Calculations with PBEsol in Quantum ESPRESSO yield the formation energies of the 7 crystals of space group Pm in the table. The column of mean atomic mass is derived from the formula rather than calculated.

```
crystal     mean atomic mass (u)  formation energy (eV/atom)
B8PN7                      13.47                       -0.99
Ti7CoSi8                   38.67                       -0.74
BaSrTi2O6                  41.67                       -3.25
VNiRu2Si4                  53.01                       -0.53
Al2Ga2Sb3P                 73.71                       -0.17
VPtSiGe                    86.68                       -0.44
Hg4Se3S                   133.92                       -0.18
```

As a tendency, crystals whose formation energy is higher also have a higher mean atomic mass. The tendency does not hold for B8PN7 and BaSrTi2O6: the formation energy of B8PN7 is higher (-0.99 eV/atom against -3.25 eV/atom), but its mean atomic mass, 13.47 u, is lower than that of BaSrTi2O6, 41.67 u. In the table, the highest formation energy belongs to Al2Ga2Sb3P (-0.17 eV/atom) and the lowest formation energy to BaSrTi2O6 (-3.25 eV/atom).